The following table holds calculated defect formation energy, maximum shift of a host atom, maximum gap near the Fermi level and outward shift of the neighbours for 10 point defects in crystals that contain oxygen. We run all calculations with r2SCAN in VASP 6.6.1.

| crystal | crystal structure | defect | defect formation energy (eV) | max. shift of a host atom (Å) | max. gap near the Fermi level (eV) | mean outward shift of neighbours (Å) |
|---|---|---|---|---|---|---|
| In2O3 | R3m | O vacancy (site 3 of 3), cell of 34 atoms | 3.966 | 0.27 | 0.66 | 0.119 |
| HfSn3O8 | Pmmm | O vacancy (site 1 of 4), cell of 23 atoms | 4.708 | 0.18 | 1.25 | -0.025 |
| MgZn3O4 | Amm2 | Zn vacancy (site 2 of 2), cell of 31 atoms | 6.143 | 0.22 | 1.58 | 0.211 |
| HfTiO4 | P2_1 | Hf vacancy, cell of 23 atoms | 16.073 | 1.03 | 1.73 | 0.298 |
| GeSnO4 | Pnc2 | O vacancy (next to 1 Ge and 2 Sn), cell of 23 atoms | 4.262 | 0.38 | 1.77 | -0.071 |
| YNbO4 | C2/c | Y vacancy, cell of 23 atoms | 15.935 | 0.32 | 2.61 | 0.160 |
| MgZnO2 | Pmc2_1 | O vacancy (site 2 of 2), cell of 31 atoms | 5.221 | 0.27 | 2.67 | -0.090 |
| AlGa2InO6 | R3 | Ga-on-In antisite, cell of 40 atoms | -0.593 | 0.15 | 3.35 | -0.112 |
| Si2GeSnO8 | C2 | O vacancy (site 2 of 4), cell of 23 atoms | 4.224 | 0.47 | 3.87 | -0.292 |
| SiGeO4 | C222_1 | O vacancy (site 1 of 2), cell of 23 atoms | 4.240 | 0.47 | 5.18 | -0.285 |

As a rule, where the outward shift of the neighbours is larger, the defect formation energy is higher too. The tendency does not hold for the O vacancy in In2O3 and the O vacancy in MgZnO2. With 0.119 Å against -0.090 Å, the O vacancy in In2O3 has the larger outward shift of the neighbours, yet its defect formation energy (3.966 eV) is lower than that of the O vacancy in MgZnO2 (5.221 eV). The table places the Hf vacancy in HfTiO4 at one end of the defect formation energy range, with 16.073 eV, and the Ga-on-In antisite in AlGa2InO6 at the other, with -0.593 eV.

Each defect is neutral, and its energy counts atoms exchanged with the pure elements.